## Crystals of four elements and their maximum zone-centre phonon frequency without LO shift and minimum direct gap

We use CP2K 2026.2 with PBE to calculate the maximum zone-centre phonon frequency without LO shift and minimum direct gap of 15 crystals of four elements. The table shows the results. The formula of each crystal fixes its mean atomic mass, so this column is not a result of the calculations.

| crystal | structure | max. phonon at Γ, no LO shift (cm⁻¹) | minimum direct gap (eV) | mean atomic mass (u) |
|---|---|---|---|---|
| ScAlGa2N4 | P-42m | 680 | 2.7 | 33.4 |
| B3BiSbAs | P3m1 | 642 | 0.4 | 73.0 |
| LiCSN | P6_3mc | 2179 | 4.6 | 16.3 |
| InB2PN2 | P3m1 | 945 | 0.3 | 32.6 |
| KScTeS | R3m | 283 | 1.3 | 60.9 |
| Ge3TeSeS | Cm | 231 | 0.6 | 76.1 |
| LaYSi2O7 | C2 | 945 | 4.8 | 36.0 |
| CsLiICl | R3m | 219 | 3.6 | 75.5 |
| ScGaIn2O6 | P-6m2 | 628 | 1.7 | 44.0 |
| Li2ScInO4 | I-4m2 | 563 | 3.0 | 29.7 |
| Al2GaInSb4 | Pmm2 | 311 | 0.3 | 90.7 |
| BaSrZr2O6 | Amm2 | 728 | 3.5 | 50.3 |
| LiYSO | P3m1 | 492 | 2.7 | 36.0 |
| YSc2InN4 | I4/mmm | 525 | 0.7 | 43.7 |
| Sr2ZrHfO6 | Fm-3m | 828 | 3.5 | 54.1 |

LiCSN has the highest maximum zone-centre phonon frequency without LO shift in the table (2179 cm⁻¹), and CsLiICl has the lowest maximum zone-centre phonon frequency without LO shift (219 cm⁻¹). As a rule, the table shows a lower maximum zone-centre phonon frequency without LO shift for crystals whose mean atomic mass is higher. Compared with Li2ScInO4, Sr2ZrHfO6 goes against the trend. It has a higher mean atomic mass, 54.1 u instead of 29.7 u, and still its maximum zone-centre phonon frequency without LO shift of 828 cm⁻¹ is higher than the 563 cm⁻¹ of Li2ScInO4.